### Calculated formation energy, density and volume per atom of crystals of space group I4mm that contain antimony

For 14 crystals of space group I4mm that contain antimony, the formation energy, density and volume per atom were calculated with PBEsol in VASP 6.6.1. The values are given below.

```json
[
  {"crystal": "BaNi2SbAs", "formation energy (eV/atom)": -0.594, "density (g/cm³)": 7.2, "volume per atom (Å³)": 20.9},
  {"crystal": "Ce2GaSb4As", "formation energy (eV/atom)": -0.591, "density (g/cm³)": 8.0, "volume per atom (Å³)": 23.7},
  {"crystal": "Ni6SbSe2", "formation energy (eV/atom)": -0.236, "density (g/cm³)": 8.5, "volume per atom (Å³)": 13.7},
  {"crystal": "TaNb3Ge4Bi2Sb2", "formation energy (eV/atom)": -0.261, "density (g/cm³)": 10.1, "volume per atom (Å³)": 19.3},
  {"crystal": "Sr4BiSb4P3", "formation energy (eV/atom)": -0.592, "density (g/cm³)": 5.3, "volume per atom (Å³)": 29.9},
  {"crystal": "Ni6SbS2", "formation energy (eV/atom)": -0.297, "density (g/cm³)": 7.7, "volume per atom (Å³)": 12.9},
  {"crystal": "Al4Bi3Sb", "formation energy (eV/atom)": 0.082, "density (g/cm³)": 6.5, "volume per atom (Å³)": 27.5},
  {"crystal": "TaNb3Ge4Sn2Sb2", "formation energy (eV/atom)": -0.335, "density (g/cm³)": 9.1, "volume per atom (Å³)": 18.7},
  {"crystal": "TaNb3In2Ge4Sb2", "formation energy (eV/atom)": -0.198, "density (g/cm³)": 9.0, "volume per atom (Å³)": 18.8},
  {"crystal": "TaSbS5", "formation energy (eV/atom)": -0.148, "density (g/cm³)": 3.3, "volume per atom (Å³)": 33.0},
  {"crystal": "Sr4BiSb", "formation energy (eV/atom)": -0.836, "density (g/cm³)": 5.1, "volume per atom (Å³)": 37.1},
  {"crystal": "Ca2Pb2BiSbS", "formation energy (eV/atom)": -0.644, "density (g/cm³)": 6.5, "volume per atom (Å³)": 31.1},
  {"crystal": "Ba3RhSbO7", "formation energy (eV/atom)": -2.091, "density (g/cm³)": 6.9, "volume per atom (Å³)": 15.0},
  {"crystal": "Ni6SbTe2", "formation energy (eV/atom)": -0.205, "density (g/cm³)": 9.1, "volume per atom (Å³)": 14.8}
]
```

A larger volume per atom tends to go with a lower density, though not in every case. Against the tendency, the density of TaNb3Ge4Bi2Sb2 is higher than that of Ni6SbS2 (10.1 g/cm³ against 7.7 g/cm³), although TaNb3Ge4Bi2Sb2 has the larger volume per atom (19.3 Å³ against 12.9 Å³). Density is the mean atomic mass divided by the volume per atom. For TaNb3Ge4Bi2Sb2 the mean atomic mass is 117.6 u, against 59.8 u for Ni6SbS2, which is why TaNb3Ge4Bi2Sb2 is the denser of the two in spite of its larger volume per atom. The volume per atom ranges from 12.9 Å³ for Ni6SbS2 to 37.1 Å³ for Sr4BiSb. With only one element changing down its group, the volume per atom increases throughout: Ni6SbS2 12.9 Å³, Ni6SbSe2 13.7 Å³, Ni6SbTe2 14.8 Å³. A mean volume per atom of 29.0 Å³ is found for the 5 crystals that contain bismuth, against 19.1 Å³ for the rest.